The table gives band gaps for 9 crystals that contain bromine, calculated with LDA in FLEUR MaX-R8.1. The crystal structures were relaxed beforehand with r2SCAN+D3(BJ). Unlike the other columns, mean atomic mass is taken from the formula, not calculated.

| crystal | structure | mean atomic mass (u) | band gap (eV) |
|---|---|---|---|
| BeBrCl | Ima2 | 41.46 | 5.43 |
| BeBr2 | Ibam | 56.27 | 4.94 |
| ZnBr2 | R-3m | 75.06 | 2.92 |
| K2SrH2Br2 | P4/mmm | 46.81 | 2.61 |
| Cd3Br4Cl2 | P-1 | 80.86 | 2.56 |
| BiBrO | P4/nmm | 101.63 | 2.05 |
| AuBr | P4_2/ncm | 138.44 | 1.39 |
| La2GeBr2 | R-3m | 102.05 | 0.37 |
| InCuBr4 | C2/m | 83.00 | 0.32 |

BeBrCl has the largest band gap in the table, 5.43 eV. The smallest belongs to InCuBr4, with 0.32 eV. A larger band gap tends to go with a lower mean atomic mass, with some exceptions. AuBr and InCuBr4 go against this tendency. The band gap of AuBr is 1.39 eV and that of InCuBr4 is 0.32 eV, but the mean atomic mass of AuBr, 138.44 u, is higher than that of InCuBr4, 83.00 u.